## Sheets that contain iodine: band gap and electron affinity

The table below lists the band gap and electron affinity of 9 sheets that contain iodine, all calculated with PBE+D3(BJ) in Quantum ESPRESSO.

| crystal | form | band gap (eV) | electron affinity (eV) |
|---|---|---|---|
| CdGeI6 | single layer | 0.35 | 5.699 |
| AgI | 3 layers | 1.49 | 3.952 |
| BiIO | single layer | 1.60 | 4.663 |
| CuI | parallel, I over I | 1.82 | 2.842 |
| CdI2 | turned 180°, I over a deeper I | 2.31 | 3.943 |
| BiI3 | 3 layers | 2.42 | 3.938 |
| LaI3 | 2 layers | 3.05 | 3.672 |
| MgI2 | turned 180°, I over I | 3.52 | 2.801 |
| Li4I2O | 3 layers | 4.32 | 1.658 |

On the whole, the electron affinity decreases as the band gap increases. Check BiI3 and CuI for yourself. BiI3 has the larger band gap (2.42 eV, against 1.82 eV for CuI), yet its electron affinity (3.938 eV) is larger than that of CuI (2.842 eV). The largest electron affinity in the table is that of CdGeI6, at 5.699 eV. At the other end stands Li4I2O, with 1.658 eV.